The following table collects volume per atom, elastic constant C12 and Debye temperature for 14 crystals that contain bismuth. These are calculated values, obtained with SevenNet-l3i5 using SevenNet. The mean atomic mass follows from the formula alone, so it is not among the calculated results.

| crystal | structure | volume per atom (Å³) | mean atomic mass (u) | C12 (GPa) | elastic Debye temperature (K) |
|---|---|---|---|---|---|
| RuBiO3 | R3c | 12.8 | 72 | 165.48 | 296.48 |
| FeRu2Bi | Heusler | 16.0 | 117 | 151.42 | 82.26 |
| LuScAlBiO6 | R3 | 12.4 | 55 | 136.27 | 426.29 |
| TiAlBi2O6 | P4/mmm | 11.6 | 59 | 134.26 | 399.49 |
| RuBiO3 | R3m | 13.6 | 72 | 122.43 | 248.56 |
| La2AlBiO6 | R-3 | 14.1 | 61 | 110.27 | 332.82 |
| Li2NbBiO6 | P4/m | 12.6 | 41 | 105.00 | 485.00 |
| CuBiO2 | P4mm | 14.7 | 76 | 98.96 | 161.82 |
| NaHf2BiO6 | Fm-3m | 13.9 | 68 | 85.83 | 418.10 |
| SnPbBi2O6 | R-3 | 16.9 | 84 | 66.83 | 242.90 |
| MnNiBi2 | P-3m1 | 21.6 | 133 | 55.57 | 196.25 |
| Cr3NiBi4 | P-3m1 | 23.0 | 131 | 48.89 | 166.29 |
| Na3CaBiSe4 | P-43m | 32.9 | 70 | 20.75 | 143.02 |
| Cs2Pb3Bi | R-3m | 39.8 | 183 | 17.98 | 96.85 |

The elastic constant C12 and the volume per atom tend to move in opposite directions: where the elastic constant C12 is higher, the volume per atom is mostly smaller. FeRu2Bi and Li2NbBiO6 are one example that goes against this tendency. FeRu2Bi has the higher elastic constant C12 (151.42 GPa against 105.00 GPa), but its volume per atom is larger: 16.0 Å³ against 12.6 Å³. RuBiO3 (R3c) and TiAlBi2O6 also go against the tendency. RuBiO3 (R3c) has the higher elastic constant C12 of the two, 165.48 GPa compared with 134.26 GPa, but its volume per atom of 12.8 Å³ is larger than the 11.6 Å³ of TiAlBi2O6. If we take the 3 crystals that contain ruthenium, their mean elastic constant C12 is 146.44 GPa. For the remaining crystals it is 80.06 GPa.